## Calculated formation energy, density, effective electron mass and volume per atom for crystals that contain nitrogen

The table holds calculated formation energy, density, effective electron mass and volume per atom. It covers 7 crystals that contain nitrogen. The calculations used LDA in CP2K.

| crystal | structure | formation energy (eV/atom) | density (g/cm³) | electron mass (mₑ) | volume per atom (Å³) |
|---|---|---|---|---|---|
| Si3GeC2N8 | Pm | −0.602 | 3.85 | 0.5 | 9.017 |
| B4P3N | P-43m | −0.423 | 3.17 | 0.4 | 9.826 |
| Sc2AlGaN4 | R3m | −1.652 | 5.14 | 0.4 | 9.792 |
| Sc2AlInN4 | P-4m2 | −1.419 | 4.53 | 0.3 | 13.198 |
| ScAl2InN4 | Pm | −1.388 | 4.62 | 0.3 | 12.117 |
| Sn3N4 | I-43d | 0.008 | 6.84 | 0.1 | 14.302 |
| In2BN3 | P3m1 | −0.060 | 6.48 | 0.1 | 12.058 |

The volume per atom and the effective electron mass tend to move in opposite directions. A larger volume per atom usually comes with a smaller effective electron mass. An exception: Sc2AlInN4 has a larger volume per atom than In2BN3 (13.198 Å³ against 12.058 Å³). Its effective electron mass is larger all the same (0.3 mₑ against 0.1 mₑ). The largest volume per atom belongs to Sn3N4, at 14.302 Å³. The smallest volume per atom belongs to Si3GeC2N8, at 9.017 Å³. Measured volumes are usually slightly larger than those from LDA. Measured densities are correspondingly slightly lower.